**Surface energy and mean nearest-neighbour distance for films with (11-20) faces**

The data cover 11 films with (11-20) faces. Their surface energy and mean nearest-neighbour distance were computed in UPET at the PET-MAD-S 1.6 level.

```
crystal	crystal structure	film	surface energy (J/m²)	mean nearest-neighbour distance (Å)
ScAlInN3(11-20)	P3m1	9.4 Å	2.3	2.043
KYS2(11-20)	R-3m	8.1 Å	0.8	2.764
HgCdTe2(11-20)	R3m	9.4 Å	0.2	2.785
SrAlGe(11-20)	P-6m2	4.3 Å	0.9	2.738
AlCuAg(11-20)	R3m	7.2 Å	1.1	2.524
InPb(11-20)	R-3m	3.5 Å	0.4	3.084
InAlN2(11-20)	R3m	5.0 Å	1.7	1.888
AlAgO2(11-20)	R-3m	8.7 Å	1.4	1.896
IrRu(11-20)	R-3m	5.4 Å	3.2	2.564
Hg2TeSe(11-20)	P3m1	4.5 Å	0.1	2.627
In5As2P3(11-20)	R3m	4.3 Å	0.5	2.525
```

- Among these crystals, the surface energy is highest for IrRu(11-20) (3.2 J/m²). It is lowest for Hg2TeSe(11-20) (0.1 J/m²).
- The mean nearest-neighbour distance and the surface energy tend to move in opposite directions. Where the mean nearest-neighbour distance is larger, the surface energy is mostly lower.
- Against the trend, the surface energy of IrRu(11-20) is higher than that of AlAgO2(11-20), at 3.2 J/m² against 1.4 J/m². This holds although the mean nearest-neighbour distance of IrRu(11-20) is larger, at 2.564 Å against 1.896 Å.
- The comparison of KYS2(11-20) with Hg2TeSe(11-20) gives another counterexample. For mean nearest-neighbour distance, the values are 2.764 Å for KYS2(11-20) and 2.627 Å for Hg2TeSe(11-20), so the mean nearest-neighbour distance of KYS2(11-20) is larger. For surface energy, the values are 0.8 J/m² for KYS2(11-20) and 0.1 J/m² for Hg2TeSe(11-20), so the surface energy of KYS2(11-20) is higher.
- AlCuAg(11-20) and IrRu(11-20) have nearly the same mean nearest-neighbour distance, at 2.524 Å and 2.564 Å. Their values of the surface energy differ clearly, at 1.1 J/m² and 3.2 J/m².